## Computed change in volume per atom and distance to the site's neighbours in point defects in crystals that contain phosphorus

The table lists 13 point defects in crystals that contain phosphorus with their change in volume per atom and distance to the site's neighbours, all calculated with MACE-MPA-0 in MACE.

| crystal | crystal structure | defect | change in volume (%) | mean distance to neighbours (Å) |
|---|---|---|---|---|
| GaB2P3 | Cmc2_1 | 12.5% Si | 4.526 | 2.2098 |
| MnP4 | P-1 | Pb-doped, cell of 30 atoms | 3.615 | 2.5161 |
| CuPN2 | I-42d | 10% Mo | 2.569 | 1.9565 |
| CaZn2P2 | P-3m1 | Ge-doped, cell of 30 atoms | 1.271 | 2.5198 |
| In2AsP | P-4m2 | 6.25% Pb | 1.178 | 2.7627 |
| Ga2AsP | P-4m2 | 25% Ge | 0.832 | 2.4531 |
| Ga2PN | Cm | Se-doped, cell of 32 atoms | 0.821 | 2.4805 |
| Al2AsP | P3m1 | Zn-doped, cell of 36 atoms | 0.521 | 2.4445 |
| In3SbP2 | P3m1 | Te-doped, +2% biaxial strain in the (0001) plane, cell of 24 atoms | 0.352 | 2.9096 |
| AlGaIn2P4 | P-4m2 | 12.5% Sn | -0.029 | 2.5670 |
| Al2InP3 | P3m1 | Si-doped, cell of 24 atoms | -0.600 | 2.3444 |
| TlSbPF | R3m | As-doped, cell of 28 atoms | -0.716 | 2.3942 |
| Al3Ga3As4P2 | P3m1 | Si-doped, cell of 36 atoms | -0.869 | 2.3682 |

There is no clear connection here between the distance to the site's neighbours and the change in volume per atom.